Using PBE in Quantum ESPRESSO, we computed the density of states near the Fermi level, volume per atom and formation energy of 11 crystals that contain tungsten. The table summarizes what came out. Do not count the mean atomic mass among the computed results. It is fixed by the formula.

```json
[
  {"crystal": "W3Mo", "structure": "Fm-3m", "DOS within 0.2 eV of the Fermi level (states/eV per atom)": 0.520, "volume per atom (Å³)": 16.0, "mean atomic mass (u)": 161.9, "formation energy (eV/atom)": -0.005},
  {"crystal": "WP", "structure": "rock salt", "DOS within 0.2 eV of the Fermi level (states/eV per atom)": 1.048, "volume per atom (Å³)": 15.3, "mean atomic mass (u)": 107.4, "formation energy (eV/atom)": 0.394},
  {"crystal": "ZrWMo2N4", "structure": "P-3m1", "DOS within 0.2 eV of the Fermi level (states/eV per atom)": 0.387, "volume per atom (Å³)": 10.6, "mean atomic mass (u)": 65.4, "formation energy (eV/atom)": -0.571},
  {"crystal": "NbW5", "structure": "Cmmm", "DOS within 0.2 eV of the Fermi level (states/eV per atom)": 0.430, "volume per atom (Å³)": 16.4, "mean atomic mass (u)": 168.7, "formation energy (eV/atom)": -0.031},
  {"crystal": "TaW", "structure": "Imma", "DOS within 0.2 eV of the Fermi level (states/eV per atom)": 0.695, "volume per atom (Å³)": 17.1, "mean atomic mass (u)": 182.4, "formation energy (eV/atom)": -0.098},
  {"crystal": "V2W", "structure": "cubic Laves", "DOS within 0.2 eV of the Fermi level (states/eV per atom)": 0.548, "volume per atom (Å³)": 14.2, "mean atomic mass (u)": 95.2, "formation energy (eV/atom)": -0.049},
  {"crystal": "TaWN2", "structure": "P-6m2", "DOS within 0.2 eV of the Fermi level (states/eV per atom)": 0.421, "volume per atom (Å³)": 10.6, "mean atomic mass (u)": 98.2, "formation energy (eV/atom)": -0.595},
  {"crystal": "TaW2C3", "structure": "P-6m2", "DOS within 0.2 eV of the Fermi level (states/eV per atom)": 0.358, "volume per atom (Å³)": 10.9, "mean atomic mass (u)": 97.4, "formation energy (eV/atom)": -0.217},
  {"crystal": "RuWO5", "structure": "Amm2", "DOS within 0.2 eV of the Fermi level (states/eV per atom)": 0.255, "volume per atom (Å³)": 13.2, "mean atomic mass (u)": 52.1, "formation energy (eV/atom)": -1.551},
  {"crystal": "TiW", "structure": "R-3m", "DOS within 0.2 eV of the Fermi level (states/eV per atom)": 1.507, "volume per atom (Å³)": 16.6, "mean atomic mass (u)": 115.9, "formation energy (eV/atom)": 0.256},
  {"crystal": "WSiGe", "structure": "Cmcm", "DOS within 0.2 eV of the Fermi level (states/eV per atom)": 0.171, "volume per atom (Å³)": 14.5, "mean atomic mass (u)": 94.9, "formation energy (eV/atom)": -0.101}
]
```

The highest density of states near the Fermi level in the table belongs to TiW, and the lowest density of states near the Fermi level belongs to WSiGe. Sorting by formation energy and by density of states near the Fermi level gives broadly similar orders, since crystals with a higher formation energy tend to have a higher density of states near the Fermi level. When WSiGe and TaWN2 are compared, the tendency is reversed: WSiGe has the higher formation energy, -0.101 eV/atom against -0.595 eV/atom, yet its density of states near the Fermi level is lower, 0.171 states/eV per atom against 0.421 states/eV per atom.